Exercise: formation energy and band gap for a set of crystals of space group P222

We calculated the formation energy and band gap for 9 crystals of space group P222 with r2SCAN in GPAW. The results are given in the table. Unlike the other columns, the mean atomic mass was not calculated but taken from the chemical formula.

```
crystal       mean atomic mass (u)  formation energy (eV/atom)  band gap (eV)
Mg2Cd3Hg3Te8                125.53                       -0.55            0.9
GaInCdS4                     60.74                       -0.82            2.0
GaInCdSe4                    87.55                       -0.73            1.3
ZrHfTiGeO8                   43.18                       -3.15            3.3
Mg2Cd3Hg3S8                  77.76                       -0.82            1.4
AlGa2InSb4                   96.04                        0.05            0.0
GaInCdTe4                   115.34                       -0.48            1.0
SiGeSnPb5                   156.93                        0.24            0.0
Mg2Cd3Hg3Se8                101.21                       -0.75            0.9
```

In this set, the formation energy ranged from -3.15 eV/atom for ZrHfTiGeO8 to 0.24 eV/atom for SiGeSnPb5. As a rule, though not without exceptions, the crystals with the larger band gap were those with the lower formation energy.

For GaInCdTe4 compared with Mg2Cd3Hg3Se8, the tendency was reversed. The band gap was 1.0 eV against 0.9 eV, while the formation energy was -0.48 eV/atom against -0.75 eV/atom, so GaInCdTe4 had the larger band gap and still the higher formation energy. With only one element exchanged for its heavier group partner at each step, the formation energy went up every time: GaInCdS4 -0.82 eV/atom, GaInCdSe4 -0.73 eV/atom, GaInCdTe4 -0.48 eV/atom.